The table below lists maximum shift of a host atom and outward shift of the neighbours for 9 point defects in crystals that contain selenium. All values are calculated, using MACE-MPA-0+D3(BJ) in MACE 0.3.16.

\begin{tabular}{lrrrr}
\hline
crystal & crystal structure & defect & max. shift of a host atom (Å) & mean outward shift of neighbours (Å) \\
\hline
Zn2HgTe2Se & P3m1 & Te vacancy (next to 3 Hg and 1 Zn), cell of 23 atoms & 0.800 & -0.5 \\
WSe2 & P6\_3/mmc & Se vacancy, cell of 23 atoms & 0.163 & -0.1 \\
ScSb3Te4Se2 & R3m & Te vacancy (site 3 of 4), cell of 29 atoms & 0.135 & -0.1 \\
Cd3SeS2 & P3m1 & S-on-Se antisite, cell of 24 atoms & 0.106 & -0.1 \\
Sb4Te5Se & – & Se-on-Te antisite (site 2 of 3), sheet, cell of 20 atoms & 0.032 & 0.0 \\
MoSeS & P3m1 & Se vacancy (site 3 of 4), cell of 35 atoms & 0.050 & 0.0 \\
WMoSe2S2 & P3m1 & S-on-Mo antisite, cell of 24 atoms & 0.230 & 0.1 \\
Ga4CdAs4Se & R3m & Cd-on-Ga antisite (site 1 of 4), cell of 30 atoms & 0.133 & 0.1 \\
GaSe & R3m & Se-on-Ga antisite (site 1 of 2), +2\% biaxial strain in the (0001) plane, cell of 28 atoms & 0.442 & 0.2 \\
\hline
\end{tabular}

The maximum shift of a host atom ranges from 0.032 Å for the Se-on-Te antisite in Sb4Te5Se to 0.800 Å for the Te vacancy in Zn2HgTe2Se. In this set, outward shift of the neighbours and maximum shift of a host atom look unrelated.